In this exercise we look at 9 crystals that contain caesium. Their minimum direct gaps were calculated with MS2, using GPAW 26.7.0, and are listed in the table. Before these calculations, the structures had been relaxed with another method, PBEsol. The mean atomic mass is not a result of the calculations. It follows directly from the formula.

| crystal | structure | minimum direct gap (eV) | mean atomic mass (u) |
|---|---|---|---|
| Cs2SiF6 | Fm-3m | 7.86 | 45 |
| CsSbF6 | R-3 | 5.89 | 46 |
| CsCl | rock salt | 5.71 | 84 |
| Cs2CdPbF6 | Fm-3m | 4.54 | 70 |
| Cs2CdPbBr6 | Fm-3m | 2.84 | 106 |
| CsAu3Se2 | P-3m1 | 1.94 | 147 |
| Cs3Bi | Fm-3m | 1.26 | 152 |
| CsPbI3 | cubic perovskite | 1.24 | 144 |
| Cs2SnI3Br3 | Fmm2 | 0.74 | 112 |

Of all the crystals listed, Cs2SiF6 has the largest minimum direct gap (7.86 eV) and Cs2SnI3Br3 the smallest (0.74 eV). A higher mean atomic mass mostly goes with a smaller minimum direct gap in this table. CsAu3Se2 goes against this tendency. Its mean atomic mass is higher than that of Cs2SnI3Br3 (147 u against 112 u), yet its minimum direct gap, 1.94 eV, is larger than the 0.74 eV of Cs2SnI3Br3. Averaged over the 3 crystals that contain fluorine, the minimum direct gap is 6.10 eV, compared with 2.29 eV for the rest.